## Crystals of space group Pm-3m that contain carbon: formation energy and lattice parameter a

The table lists the formation energy and lattice parameter a of 8 crystals of space group Pm-3m that contain carbon, calculated with LDA in SIESTA. Mean atomic masses are obtained from the formulas, independently of any calculation.

```
crystal   mean atomic mass (u)  formation energy (eV/atom)   a (Å)
Ca3TeC                    52.0                     -0.6977  4.8875
Zr3HfCN3                  63.3                     -2.0858  4.5483
Sc3TlC                    70.3                     -0.7568  4.4611
TaNb3C4                   63.5                     -0.6702  4.4264
Nb4C3N                    52.7                     -0.9005  4.4168
NbW3C4                    86.6                     -0.0498  4.3517
Ti3AlC                    36.5                     -0.6681  4.1146
Mn3GaC                    49.3                     -0.1367  3.7370
```

In most cases, a crystal whose formation energy is higher has a smaller lattice parameter a. An exception: Ca3TeC, with a higher formation energy than Nb4C3N (-0.6977 eV/atom against -0.9005 eV/atom), has a lattice parameter a of 4.8875 Å, which is larger than the 4.4168 Å of Nb4C3N. The lattice parameter a ranges from 3.7370 Å for Mn3GaC to 4.8875 Å for Ca3TeC.